## Computed mean nearest-neighbour distance, density and band gap across crystals of space group I-4m2 that contain phosphorus

This table collects calculated mean nearest-neighbour distance, density and band gap for 18 crystals of space group I-4m2 that contain phosphorus, obtained with PBE in GPAW.

```json
[
  {"crystal": "CeFeIrP2", "mean nearest-neighbour distance (Å)": 2.4647, "density (g/cm³)": 9.300, "band gap (eV)": 0.000},
  {"crystal": "CeFeCoP2", "mean nearest-neighbour distance (Å)": 2.3778, "density (g/cm³)": 6.969, "band gap (eV)": 0.000},
  {"crystal": "LuScAsP", "mean nearest-neighbour distance (Å)": 2.7196, "density (g/cm³)": 6.458, "band gap (eV)": 0.000},
  {"crystal": "YCoCuP2", "mean nearest-neighbour distance (Å)": 2.4344, "density (g/cm³)": 6.273, "band gap (eV)": 0.000},
  {"crystal": "In3Sb2P", "mean nearest-neighbour distance (Å)": 2.7389, "density (g/cm³)": 5.257, "band gap (eV)": 0.000},
  {"crystal": "Ga2InSb2P", "mean nearest-neighbour distance (Å)": 2.6099, "density (g/cm³)": 5.094, "band gap (eV)": 0.000},
  {"crystal": "GaIn2AsP2", "mean nearest-neighbour distance (Å)": 2.5222, "density (g/cm³)": 4.732, "band gap (eV)": 0.231},
  {"crystal": "ZnNiPCl", "mean nearest-neighbour distance (Å)": 2.3575, "density (g/cm³)": 4.641, "band gap (eV)": 0.000},
  {"crystal": "InP", "mean nearest-neighbour distance (Å)": 2.5760, "density (g/cm³)": 4.600, "band gap (eV)": 0.429},
  {"crystal": "Ga3SbP2", "mean nearest-neighbour distance (Å)": 2.4684, "density (g/cm³)": 4.545, "band gap (eV)": 0.353},
  {"crystal": "GaIn2P3", "mean nearest-neighbour distance (Å)": 2.4971, "density (g/cm³)": 4.423, "band gap (eV)": 0.635},
  {"crystal": "Ga3AsP2", "mean nearest-neighbour distance (Å)": 2.4232, "density (g/cm³)": 4.323, "band gap (eV)": 0.974},
  {"crystal": "Al2InAsP2", "mean nearest-neighbour distance (Å)": 2.4445, "density (g/cm³)": 3.605, "band gap (eV)": 1.576},
  {"crystal": "Al2BAs2P", "mean nearest-neighbour distance (Å)": 2.2775, "density (g/cm³)": 3.510, "band gap (eV)": 0.832},
  {"crystal": "AlGa2P3", "mean nearest-neighbour distance (Å)": 2.3919, "density (g/cm³)": 3.390, "band gap (eV)": 1.712},
  {"crystal": "AlB2AsP2", "mean nearest-neighbour distance (Å)": 2.0989, "density (g/cm³)": 3.348, "band gap (eV)": 0.649},
  {"crystal": "Al2BAsP2", "mean nearest-neighbour distance (Å)": 2.2492, "density (g/cm³)": 3.028, "band gap (eV)": 0.722},
  {"crystal": "Al2GaP3", "mean nearest-neighbour distance (Å)": 2.3874, "density (g/cm³)": 2.848, "band gap (eV)": 1.669}
]
```

A mean band gap of 1.193 eV holds for the 6 crystals that contain aluminium, and a mean of 0.218 eV for all others. In this table, the density tends to fall as the band gap rises. Against this tendency, Ga3AsP2 combines a larger band gap than AlB2AsP2 (0.974 eV against 0.649 eV) with a density that is higher (4.323 g/cm³ against 3.348 g/cm³).

Band gaps calculated with PBE are usually smaller than measured ones.